# A survey of maximum zone-centre phonon frequency without LO shift, Grüneisen parameter, bulk modulus and c-axis thermal expansion coefficient at 300 K in crystals of space group R-3m that contain nitrogen

Calculations with PBEsol in VASP supplied the maximum zone-centre phonon frequency without LO shift, Grüneisen parameter, bulk modulus and c-axis thermal expansion coefficient at 300 K for the 9 crystals of space group R-3m that contain nitrogen listed here.

| crystal | max. phonon at Γ, no LO shift (cm⁻¹) | Grüneisen parameter at 300 K | bulk modulus (GPa) | c-axis thermal expansion coefficient at 300 K (×10⁻⁶/K) |
|---|---|---|---|---|
| CdCN2 | 2042.1 | 1.26 | 98 | 5 |
| Ca2NCl | 431.2 | 1.51 | 64 | 19 |
| Sr2IN | 351.1 | 1.58 | 47 | 17 |
| ZrHfN2 | 525.3 | 1.76 | 279 | 6 |
| Y2ScAlN4 | 638.5 | 2.01 | 192 | 9 |
| ScAlIn2N4 | 633.5 | 2.04 | 204 | 9 |
| Sc2GaInN4 | 627.9 | 2.06 | 206 | 10 |
| ScGaIn2N4 | 609.1 | 2.30 | 196 | 11 |
| GaInN2 | 561.6 | 2.50 | 200 | 12 |

Crystals with a larger c-axis thermal expansion coefficient at 300 K tend, on the whole, to have a lower maximum zone-centre phonon frequency without LO shift. The tendency does not hold everywhere. For Sc2GaInN4, the c-axis thermal expansion coefficient at 300 K is 10 ×10⁻⁶/K, above the 6 ×10⁻⁶/K of ZrHfN2, but the maximum zone-centre phonon frequency without LO shift of Sc2GaInN4, 627.9 cm⁻¹, is higher than that of ZrHfN2, 525.3 cm⁻¹. The highest maximum zone-centre phonon frequency without LO shift in the table belongs to CdCN2 (2042.1 cm⁻¹), the lowest to Sr2IN (351.1 cm⁻¹).